# Calculated density and volume per atom of crystals that contain lutetium

The density and volume per atom of 19 crystals that contain lutetium are listed below. They were computed with UPET, using PET-MAD-S 1.6. The column with the mean atomic mass is not a computed result. It is derived from the formula.

```
crystal      structure  density (g/cm³)  mean atomic mass (u)  volume per atom (Å³)
LuZrAu4           C2/m           15.155                175.68                  19.2
Lu4Bi3P          Pm-3m           10.400                169.72                  27.1
LuTe         rock salt            9.257                151.28                  27.1
LuIn2Ge         P4/mmm            9.055                119.31                  21.9
Lu2Se3            Immm            7.201                117.37                  27.1
NaLuRhSb         P-42m            8.567                105.66                  20.5
Lu4Cu4Se7S        Imm2            6.405                 96.18                  24.9
LuGa3       Cu3Au type            8.893                 96.03                  17.9
LuZnCuAs2         P3m1            8.079                 90.75                  18.7
Lu3InN4           C2/c           11.114                 86.97                  13.0
LuYN2            P-3m1            8.699                 72.97                  13.9
LuCu2Si2        I4/mmm            7.953                 71.65                  15.0
LuNi2Si2        I4/mmm            8.131                 69.71                  14.2
Lu2Cl3F3         P-6m2            6.579                 64.16                  16.2
LuSbPNF2            Pm            5.850                 63.28                  18.0
LuNbO4           P-4m2            8.325                 55.31                  11.0
Lu2ScAl9         P-3m1            4.908                 53.14                  18.0
LuNb4AgO12         P-1            4.511                 47.03                  17.3
LuSc2AlN4        I-4m2            6.480                 43.49                  11.1
```

If only the 4 crystals that contain nitrogen are counted, the mean volume per atom is 14.0 Å³. The other crystals give a mean of 19.7 Å³. The table shows a link between the two properties. A larger volume per atom mostly comes with a higher mean atomic mass. The tendency fails for Lu2ScAl9 and Lu3InN4. Of the two, Lu2ScAl9 has the larger volume per atom, with 18.0 Å³ against 13.0 Å³. But the mean atomic mass of Lu2ScAl9 is lower: 53.14 u against 86.97 u.